We calculated the maximum atomic spin moment and defect formation energy of 8 point defects in crystals that contain gallium with PBE+D3(BJ), using VASP, and collect the results here.

```
crystal      crystal structure                                                                                     defect  max. spin moment of an atom (μB)  defect formation energy (eV)
VGaTe4                    P2/m                                 Ga-on-Te antisite (next to 1 Ga and 2 V), cell of 24 atoms                              1.57                         0.915
Ga2SeS                   P-6m2                                 Se-on-Ga antisite (next to 1 Ga and 3 S), cell of 32 atoms                              0.29                         2.647
LaGaTe3                   P3m1                                                        Te-on-Ga antisite, cell of 35 atoms                              0.20                         1.597
NbGaSe2S2                   Pm                                                               Ga vacancy, cell of 23 atoms                              0.17                         2.314
Ga6In2Se5S3               P3m1                                           In-on-S antisite (site 2 of 3), cell of 48 atoms                              0.15                         3.138
Ga4TeSe2S                 P3m1                                                         Ga-on-S antisite, cell of 32 atoms                              0.14                         2.812
GaSe                       R3m  Ga-on-Se antisite (site 1 of 2), +2% biaxial strain in the (0001) plane, cell of 28 atoms                              0.13                         3.924
Ga4TeSeS2                  R3m                                                               Se vacancy, cell of 31 atoms                              0.01                         2.879
```

- Crystals with a higher defect formation energy mostly have a smaller maximum atomic spin moment, though the trend is not strict.
- Compare the Se-on-Ga antisite in Ga2SeS and the Te-on-Ga antisite in LaGaTe3. The defect formation energy is higher for the Se-on-Ga antisite in Ga2SeS (2.647 eV against 1.597 eV), but the maximum atomic spin moment of the Se-on-Ga antisite in Ga2SeS is larger (0.29 μB against 0.20 μB), contrary to the trend.
- The mean maximum atomic spin moment is 0.15 μB for the 5 crystals that contain sulfur and 0.63 μB for all others.
- Of all the crystals listed, the Ga-on-Te antisite in VGaTe4 has the largest maximum atomic spin moment (1.57 μB) and the Se vacancy in Ga4TeSeS2 the smallest (0.01 μB).

The defect energies are for neutral defects, with atoms exchanged with the pure elements.